**Computed mean nearest-neighbour distance and density for crystals of three elements**

Values for mean nearest-neighbour distance and density of 10 crystals of three elements come from MACE-MPA-0 calculations run in MACE 0.3.16.

```
crystal   structure  mean nearest-neighbour distance (Å)  density (g/cm³)
Ca2TeSe      P4/mmm                                 3.01              4.0
YFeO3      P6_3/mmc                                 2.04              4.8
TiGaP         P-62m                                 2.56              5.4
ZnSn3O4      P4/mmm                                 2.18              5.5
LaNi2P2      I4/mmm                                 2.46              6.9
TlBiS2         R-3m                                 2.96              7.1
Ce3SnO8      P4/mmm                                 2.32              7.1
TiCo4Mo       F-43m                                 2.49              8.6
MnCo5Pt2     I4/mmm                                 2.61             12.2
MnFePt2      P4/mmm                                 2.69             14.5
```

In this set, the density shows no clear trend with the mean nearest-neighbour distance. Ca2TeSe tops the table in mean nearest-neighbour distance with 3.01 Å, while YFeO3 sits at the bottom with 2.04 Å.